Values of volume per atom, lattice parameter c, density and minimum direct gap for crystals of space group C2 that contain oxygen

Below are 6 crystals of space group C2 that contain oxygen with their volume per atom, lattice parameter c, density and minimum direct gap. All values were calculated with r2SCAN+rVV10 using VASP 6.6.1.

| crystal | volume per atom (Å³) | c (Å) | density (g/cm³) | minimum direct gap (eV) |
|---|---|---|---|---|
| CdGe2SnO7 | 12.8 | 4.854 | 5.746 | 2.764 |
| Li2TaNbO6 | 11.6 | 4.969 | 5.484 | 4.089 |
| K2TaNbO6 | 15.6 | 6.260 | 4.768 | 4.294 |
| Si2SnO6 | 13.6 | 5.624 | 3.682 | 4.241 |
| Na2TaNbO6 | 13.2 | 5.460 | 5.228 | 4.396 |
| Si2GeO6 | 12.6 | 5.460 | 3.300 | 5.628 |

The lattice parameter c and the volume per atom mostly move together, so a larger lattice parameter c usually means a larger volume per atom. Not every pair fits. The lattice parameter c of Li2TaNbO6 is larger than that of CdGe2SnO7 (4.969 Å against 4.854 Å), and still the volume per atom of Li2TaNbO6 is smaller (11.6 Å³ against 12.8 Å³). The largest lattice parameter c in the table belongs to K2TaNbO6, at 6.260 Å, and the smallest lattice parameter c belongs to CdGe2SnO7, at 4.854 Å.